The table below lists the effective electron mass, mean nearest-neighbour distance and Poisson's ratio of 11 crystals of space group R-3, all calculated with PBEsol in VASP 6.6.1. One limitation applies throughout: calculations like these do not establish that each crystal can be made, and some are purely hypothetical.

```json
[
  {"crystal": "AgPO3", "electron mass (mₑ)": 0.391, "mean nearest-neighbour distance (Å)": 1.84, "Poisson's ratio": 0.339},
  {"crystal": "ZnSiO3", "electron mass (mₑ)": 0.333, "mean nearest-neighbour distance (Å)": 1.82, "Poisson's ratio": 0.350},
  {"crystal": "Sr6Li2SbAsO12", "electron mass (mₑ)": 0.434, "mean nearest-neighbour distance (Å)": 2.10, "Poisson's ratio": 0.275},
  {"crystal": "MgHfB2O6", "electron mass (mₑ)": 1.880, "mean nearest-neighbour distance (Å)": 1.53, "Poisson's ratio": 0.266},
  {"crystal": "TeSeO6", "electron mass (mₑ)": 0.430, "mean nearest-neighbour distance (Å)": 1.83, "Poisson's ratio": 0.124},
  {"crystal": "ScInO3", "electron mass (mₑ)": 0.428, "mean nearest-neighbour distance (Å)": 2.08, "Poisson's ratio": 0.320},
  {"crystal": "ScInBi2O6", "electron mass (mₑ)": 0.544, "mean nearest-neighbour distance (Å)": 2.17, "Poisson's ratio": 0.261},
  {"crystal": "La2MnCdO6", "electron mass (mₑ)": 1.810, "mean nearest-neighbour distance (Å)": 2.03, "Poisson's ratio": 0.384},
  {"crystal": "Al2O3", "electron mass (mₑ)": 0.388, "mean nearest-neighbour distance (Å)": 1.85, "Poisson's ratio": 0.228},
  {"crystal": "ZnCd3Se8", "electron mass (mₑ)": 0.263, "mean nearest-neighbour distance (Å)": 2.50, "Poisson's ratio": 0.341},
  {"crystal": "ZrCdO3", "electron mass (mₑ)": 0.510, "mean nearest-neighbour distance (Å)": 2.09, "Poisson's ratio": 0.361}
]
```

In this table, the mean nearest-neighbour distance and the Poisson's ratio show no clear relation to each other. The mean nearest-neighbour distance ranges from 1.53 Å for MgHfB2O6 up to 2.50 Å for ZnCd3Se8.